Calculated maximum zone-centre phonon frequency without LO shift and density of crystals that contain aluminium

The values of maximum zone-centre phonon frequency without LO shift and density in this table are calculated, not measured. They come from rigid-ion Morse runs in LAMMPS 22 Jul 2025 for 20 crystals that contain aluminium.

<table>
<tr><th>crystal</th><th>max. phonon at Γ, no LO shift (cm⁻¹)</th><th>density (g/cm³)</th></tr>
<tr><td>Li2ScAlO4 (P-3m1)</td><td>1094.7</td><td>2.71</td></tr>
<tr><td>Al2O3 (R3m)</td><td>882.7</td><td>3.85</td></tr>
<tr><td>Al2SiGeO7 (Cm)</td><td>1054.2</td><td>3.91</td></tr>
<tr><td>CaTiAl2O6 (R32)</td><td>878.6</td><td>3.93</td></tr>
<tr><td>ScAlO3 (P4/mbm)</td><td>874.9</td><td>4.04</td></tr>
<tr><td>ScAlO3 (C2/c)</td><td>871.4</td><td>4.05</td></tr>
<tr><td>ZrAl2O5 (Cmcm)</td><td>1024.9</td><td>4.17</td></tr>
<tr><td>Al2NiO4 (spinel)</td><td>957.6</td><td>4.47</td></tr>
<tr><td>SrTiAl2O6 (R32)</td><td>868.0</td><td>4.48</td></tr>
<tr><td>AlFeO3 (R32)</td><td>890.6</td><td>4.89</td></tr>
<tr><td>BaTiAl2O6 (R32)</td><td>847.4</td><td>4.97</td></tr>
<tr><td>BaTiAl2O6 (P4/mmm)</td><td>855.5</td><td>5.18</td></tr>
<tr><td>SrZrAl2O6 (Imm2)</td><td>884.1</td><td>5.19</td></tr>
<tr><td>SrZrAl2O6 (R32)</td><td>903.1</td><td>5.25</td></tr>
<tr><td>SrAl2SnO6 (I-42m)</td><td>872.2</td><td>5.67</td></tr>
<tr><td>BaZrAl2O6 (Imm2)</td><td>857.6</td><td>5.70</td></tr>
<tr><td>BaZrAl2O6 (I-42m)</td><td>827.8</td><td>5.80</td></tr>
<tr><td>BaAl2SnO6 (I-42m)</td><td>816.4</td><td>6.16</td></tr>
<tr><td>Ba3Al2SnO8 (Cm)</td><td>746.8</td><td>6.20</td></tr>
<tr><td>BaAl2SnO6 (P4/mmm)</td><td>847.1</td><td>6.27</td></tr>
</table>

Li2ScAlO4 has the highest maximum zone-centre phonon frequency without LO shift in the table, at 1094.7 cm⁻¹. Ba3Al2SnO8 has the lowest, at 746.8 cm⁻¹. Where the density is higher, the maximum zone-centre phonon frequency without LO shift is mostly lower. Compare SrZrAl2O6 (R32) with ScAlO3 (C2/c). The density of SrZrAl2O6 (R32) is higher, at 5.25 g/cm³ versus 4.05 g/cm³. Its maximum zone-centre phonon frequency without LO shift, at 903.1 cm⁻¹ versus 871.4 cm⁻¹, is higher all the same. One more exception comes from ZrAl2O5 and Al2O3. Although the density of ZrAl2O5 is higher at 4.17 g/cm³, compared with 3.85 g/cm³ for Al2O3, the maximum zone-centre phonon frequency without LO shift of ZrAl2O5 is higher at 1024.9 cm⁻¹, compared with 882.7 cm⁻¹ for Al2O3.